# Table of work function and density of states near the Fermi level for films that contain molybdenum

We calculated the work function and density of states near the Fermi level of 12 films that contain molybdenum. The method was r2SCAN. The program was GPAW. The results are collected in the table below. All structures had been relaxed in advance. That relaxation used PBE, a different method.

| crystal | crystal structure | film | work function (eV) | DOS within 0.2 eV of the Fermi level (states/eV per atom) |
|---|---|---|---|---|
| MoP2(010) | Cmc2_1 | 22.5 Å | 4.904 | 0.20 |
| Mo6C5(110) | C2/m | 8.9 Å | 4.005 | 0.43 |
| WMo(010) | Cmmm | 9.0 Å | 4.777 | 0.79 |
| MoB2(11-20) | R-3m | 7.5 Å | 4.817 | 0.43 |
| Nb3Mo2C5(001) | – | 11 Å, Mo at the surface | 4.257 | 0.48 |
| MoSiGe(001) | Cmcm | 11.6 Å | 4.223 | 0.49 |
| Nb2Mo3(100) | – | 13 Å, Mo at the surface | 3.999 | 0.72 |
| WMoC(010) | Pna2_1 | 12.2 Å | 4.202 | 0.55 |
| MoGe2(110) | I4/mmm | 11.8 Å | 4.274 | 0.62 |
| W4Mo(110) | C2/m | 4.2 Å | 4.442 | 0.93 |
| Al2Mo3Ge4(001) | – | 12 Å, Al at the surface | 3.479 | 0.75 |
| WMoSi4(100) | Cmmm | 9.1 Å | 4.261 | 0.43 |

Let us start with the density of states near the Fermi level. W4Mo(110) has the highest density of states near the Fermi level in the table, at 0.93 states/eV per atom. MoP2(010) has the lowest, at 0.20 states/eV per atom. Does the work function depend on the density of states near the Fermi level here? The table gives no clear sign of it.